**Calculated mean nearest-neighbour distances for crystals that contain cadmium**

We look at 11 crystals that contain cadmium. Their mean nearest-neighbour distances were calculated with rev-vdW-DF2. The code was Quantum ESPRESSO. Note on the mass column: it is taken from the formula, not from the calculations.

| crystal | structure | mean nearest-neighbour distance (Å) | mean atomic mass (u) |
|---|---|---|---|
| CdSiF6 | P4/mmm | 1.85 | 31.81 |
| ZnCdO2 | P4/mmm | 2.12 | 52.45 |
| Zn2CdPbO4 | P4mm | 2.11 | 64.30 |
| Cd2Si2As3I3 | Cm | 2.68 | 88.65 |
| CdSnSe2 | P4mm | 2.77 | 97.27 |
| CdPbSeS | P-6m2 | 2.68 | 107.66 |
| CdSnTeSe | P-6m2 | 2.79 | 109.42 |
| CdGeTe2 | I4/mcm | 2.92 | 110.06 |
| InCd3 | Cu3Au type | 3.18 | 113.01 |
| CdGeSb2Te5 | P3m1 | 3.01 | 118.51 |
| CdSnTe2 | P4mm | 2.97 | 121.58 |

InCd3 has the largest mean nearest-neighbour distance, at 3.18 Å. CdSiF6 has the smallest, at 1.85 Å. Crystals with a higher mean atomic mass mostly have a larger mean nearest-neighbour distance as well. The tendency does not hold for CdSnTe2 and InCd3. The mean atomic mass is 121.58 u for CdSnTe2 and 113.01 u for InCd3. The mean nearest-neighbour distance is 2.97 Å for CdSnTe2 and 3.18 Å for InCd3, so smaller for CdSnTe2.